Calculated Fermi velocity and degree of spin polarisation near the Fermi level of crystals of three elements

Scope: 9 crystals of three elements. Quantities: Fermi velocity and degree of spin polarisation near the Fermi level. Method: WC, run in SIESTA 5.4.2. Before these calculations, all structures had been relaxed with PBEsol.

```
crystal  structure  mean Fermi velocity (×10⁵ m/s)  degree of spin polarisation (%)
Mn2FePt      F-43m                            1.83                             42.1
NiCu2Ru     P4/mmm                            2.15                             47.1
Fe2CoNi     P4/mmm                            2.39                             74.9
Ni2CuRu        R3m                            2.58                             16.5
Co2NiRu     P4/mmm                            2.76                              5.9
HfTiN2       P-6m2                            2.92                             13.9
TiMnRh2    Heusler                            3.78                             17.5
Mn2BiAs      P-6m2                            4.00                              4.1
MnGaNi2     I4/mmm                            4.63                              8.3
```

Most crystals with a higher degree of spin polarisation near the Fermi level show a lower Fermi velocity. The tendency does not hold for Fe2CoNi and Mn2FePt. Although Fe2CoNi has the higher degree of spin polarisation near the Fermi level, 74.9 % against 42.1 %, its Fermi velocity of 2.39 ×10⁵ m/s is higher than the 1.83 ×10⁵ m/s of Mn2FePt.